## Crystals that contain zinc and their transverse speed of sound, band gap, longitudinal speed of sound and Poisson's ratio

So what's in the table: 11 crystals that contain zinc, with transverse speed of sound, band gap, longitudinal speed of sound and Poisson's ratio for each, worked out using PBEsol in SIESTA.

<table>
<tr><th>crystal</th><th>structure</th><th>transverse speed of sound (km/s)</th><th>band gap (eV)</th><th>longitudinal speed of sound (km/s)</th><th>Poisson's ratio</th></tr>
<tr><td>ZnCoSeO</td><td>P3m1</td><td>1.618</td><td>0.00</td><td>4.29</td><td>0.42</td></tr>
<tr><td>ZnHgSe2</td><td>Cm</td><td>1.439</td><td>0.15</td><td>3.33</td><td>0.39</td></tr>
<tr><td>ZnPd3</td><td>Cmmm</td><td>2.271</td><td>0.00</td><td>4.86</td><td>0.36</td></tr>
<tr><td>MgZnO2</td><td>P-4m2</td><td>2.848</td><td>1.94</td><td>6.42</td><td>0.38</td></tr>
<tr><td>ZnCdGeO4</td><td>Pmma</td><td>3.103</td><td>0.60</td><td>6.15</td><td>0.33</td></tr>
<tr><td>ZnHgSe2</td><td>P6_3mc</td><td>1.559</td><td>0.00</td><td>3.35</td><td>0.36</td></tr>
<tr><td>LaZn</td><td>CsCl type</td><td>1.963</td><td>0.00</td><td>3.53</td><td>0.28</td></tr>
<tr><td>Zn2Cd2GeSnO8</td><td>Pmm2</td><td>2.529</td><td>0.45</td><td>5.62</td><td>0.37</td></tr>
<tr><td>SrZnAu5</td><td>I-4m2</td><td>1.468</td><td>0.00</td><td>3.38</td><td>0.38</td></tr>
<tr><td>Zn2Cd3TeS4</td><td>I-4m2</td><td>1.915</td><td>0.47</td><td>4.21</td><td>0.37</td></tr>
<tr><td>ZnInCdCuS4</td><td>I-4</td><td>2.271</td><td>0.67</td><td>4.66</td><td>0.34</td></tr>
</table>

ZnCdGeO4 has the highest transverse speed of sound here, 3.103 km/s. At the other end is ZnHgSe2 (Cm), with 1.439 km/s. In most cases, a crystal with a higher longitudinal speed of sound also has a higher transverse speed of sound. It doesn't hold for ZnCoSeO compared with LaZn. Its longitudinal speed of sound is higher (4.29 km/s against 3.53 km/s), yet its transverse speed of sound, at 1.618 km/s, is lower than that of LaZn, at 1.963 km/s. Averaged over the 3 crystals that contain selenium, transverse speed of sound comes to 1.539 km/s. For all the others it's 2.296 km/s.